Listed: density, lattice parameter a, formation energy and minimum optical phonon frequency of 7 crystals of space group I4/mmm, computed with SevenNet-0+D3(BJ) in SevenNet.

```
crystal	density (g/cm³)	a (Å)	formation energy (eV/atom)	min. optical phonon at Γ (cm⁻¹)
Th2SeN2	9.3	3.998	-2.004	55
Th2SN2	8.9	3.944	-2.011	69
K2HgF4	4.2	4.574	-2.202	-63
Zr2N2O	4.2	3.994	-2.016	126
Ca3Ga2Cl2O5	4.1	3.835	-2.510	-93
Ti2N2O	3.3	3.785	-1.964	158
Li3Cl2F	2.2	3.409	-2.257	-222
```

A tendency is seen: as the minimum optical phonon frequency rises, the formation energy mostly rises with it. Compare Zr2N2O (minimum optical phonon frequency 126 cm⁻¹, formation energy -2.016 eV/atom) with Th2SeN2 (minimum optical phonon frequency 55 cm⁻¹, formation energy -2.004 eV/atom). Zr2N2O has the higher minimum optical phonon frequency, yet the lower formation energy. The mean minimum optical phonon frequency is 102 cm⁻¹ for the 4 crystals that contain nitrogen and -126 cm⁻¹ for all others. At 158 cm⁻¹, the minimum optical phonon frequency of Ti2N2O is the highest in the table. The lowest is that of Li3Cl2F, at -222 cm⁻¹. Any frequency given as negative is imaginary. The presence of such a mode indicates that the structure is unstable in this form.